For this comparison I took 19 crystals that contain tin and calculated their volume per atom and formation energy with PET-OMAD-S, using UPET.

\begin{tabular}{lrr}
\hline
crystal & volume per atom (Å³) & formation energy (eV/atom) \\
\hline
Ti4PdPt3Si2Sn2 (Cmm2) & 17.93 & -0.8343 \\
Li2HgSn (F-43m) & 18.95 & -0.3883 \\
Ti3Sn (Cu3Au type) & 17.37 & -0.3203 \\
Li3Ag3Sn2 (Pmm2) & 17.30 & -0.2839 \\
Cd2SnTe3 (I4/mmm) & 28.14 & -0.2804 \\
CdCu2SnSe4 (Ama2) & 24.04 & -0.2790 \\
Ge3Sn3Te3SeS2 (Cm) & 25.56 & -0.2595 \\
GeSnTeSe (Amm2) & 26.34 & -0.2479 \\
K2Mg5Sn3 (I4/mmm) & 28.41 & -0.2399 \\
Ag3PtSn4 (P2/m) & 21.82 & -0.1411 \\
Cu2SnPbTe4 (I-4) & 32.03 & -0.0484 \\
HgSn3 (P6\_3/mmc) & 25.53 & 0.0310 \\
Si11Sn (Pmm2) & 21.02 & 0.0409 \\
Si5Ge4Sn (R3m) & 22.34 & 0.0508 \\
Si3Ge3Sn2 (P3m1) & 24.29 & 0.0924 \\
HfGeSnC (P3m1) & 19.17 & 0.3976 \\
Si2GeSn3C6 (Cm) & 13.34 & 0.4773 \\
GeSn2C (R3m) & 21.61 & 0.6237 \\
Si7Sn3C2 (P3m1) & 20.83 & 0.7746 \\
\hline
\end{tabular}

I looked for a link between the volume per atom and the formation energy in these crystals and did not find a clear one. The largest volume per atom in the table belongs to Cu2SnPbTe4, at 32.03 Å³, and the smallest to Si2GeSn3C6, at 13.34 Å³.